This table collects calculated volume per atom, maximum zone-centre phonon frequency without LO shift and minimum optical phonon frequency for 7 crystals that contain zirconium. The calculations used PET-OMAD-S and were carried out in UPET 0.3.1.

```json
[
  {"crystal": "Zr2SiGe", "structure": "Pmmm", "volume per atom (Å³)": 18.059, "max. phonon at Γ, no LO shift (cm⁻¹)": 326.48, "min. optical phonon at Γ (cm⁻¹)": 95.8},
  {"crystal": "ZrSiGeN4", "structure": "I2_12_12_1", "volume per atom (Å³)": 11.074, "max. phonon at Γ, no LO shift (cm⁻¹)": 842.83, "min. optical phonon at Γ (cm⁻¹)": 94.5},
  {"crystal": "ZrBe12", "structure": "I4/mmm", "volume per atom (Å³)": 8.958, "max. phonon at Γ, no LO shift (cm⁻¹)": 802.57, "min. optical phonon at Γ (cm⁻¹)": 273.9},
  {"crystal": "ZrHf3P3C", "structure": "Amm2", "volume per atom (Å³)": 16.233, "max. phonon at Γ, no LO shift (cm⁻¹)": 503.93, "min. optical phonon at Γ (cm⁻¹)": 82.0},
  {"crystal": "ZrNb2RuSi4", "structure": "Pm", "volume per atom (Å³)": 15.061, "max. phonon at Γ, no LO shift (cm⁻¹)": 420.85, "min. optical phonon at Γ (cm⁻¹)": 127.1},
  {"crystal": "Zr2TaVSi4", "structure": "Pmmm", "volume per atom (Å³)": 15.757, "max. phonon at Γ, no LO shift (cm⁻¹)": 375.94, "min. optical phonon at Γ (cm⁻¹)": -89.0},
  {"crystal": "ZrTi7Si8", "structure": "Amm2", "volume per atom (Å³)": 14.751, "max. phonon at Γ, no LO shift (cm⁻¹)": 403.59, "min. optical phonon at Γ (cm⁻¹)": -47.0}
]
```

The largest and smallest values of volume per atom are found for Zr2SiGe (18.059 Å³) and ZrBe12 (8.958 Å³) respectively. As a rule, the volume per atom falls as the maximum zone-centre phonon frequency without LO shift rises, although individual crystals deviate. One exception is ZrHf3P3C compared with ZrTi7Si8. Its maximum zone-centre phonon frequency without LO shift of 503.93 cm⁻¹ exceeds the 403.59 cm⁻¹ of ZrTi7Si8, while its volume per atom of 16.233 Å³ is larger than the 14.751 Å³ of ZrTi7Si8. Negative phonon frequencies in the table correspond to imaginary modes. They mark the structure as unstable in the form considered here.